### Crystals of space group Pm: density of states near the Fermi level and formation energy

For 9 crystals of space group Pm, the density of states near the Fermi level and formation energy were computed with r2SCAN, using GPAW. The results are given in the table. Keep in mind that the mean atomic mass is taken from the formula and is not an outcome of the calculations.

```
crystal	DOS within 0.2 eV of the Fermi level (states/eV per atom)	formation energy (eV/atom)	mean atomic mass (u)
V2Co3PtSi2	0.61	-0.2233	66.24
Ni3Cu3Sn2	0.46	-0.0423	75.52
LaZr3Si4	0.43	-0.7998	65.62
In2Ag2Au3Si3	0.32	0.1619	112.05
InAg7AuSn	0.29	0.0514	118.56
CuAgPdSn	0.34	-0.1378	99.14
HfTiV2Si4	0.57	-0.5622	55.07
Ti2PdIrSi4	0.49	-0.5053	63.34
Ga2B2Sb3As	0.08	0.2460	75.16
```

V2Co3PtSi2 has the highest density of states near the Fermi level in the table (0.61 states/eV per atom), and Ga2B2Sb3As the lowest (0.08 states/eV per atom). Crystals with a higher density of states near the Fermi level mostly have a lower formation energy, though this is a tendency and not a strict rule. V2Co3PtSi2 and LaZr3Si4 go against this trend. V2Co3PtSi2 has the higher density of states near the Fermi level of the two (0.61 states/eV per atom against 0.43 states/eV per atom), yet its formation energy (-0.2233 eV/atom) is higher than that of LaZr3Si4 (-0.7998 eV/atom).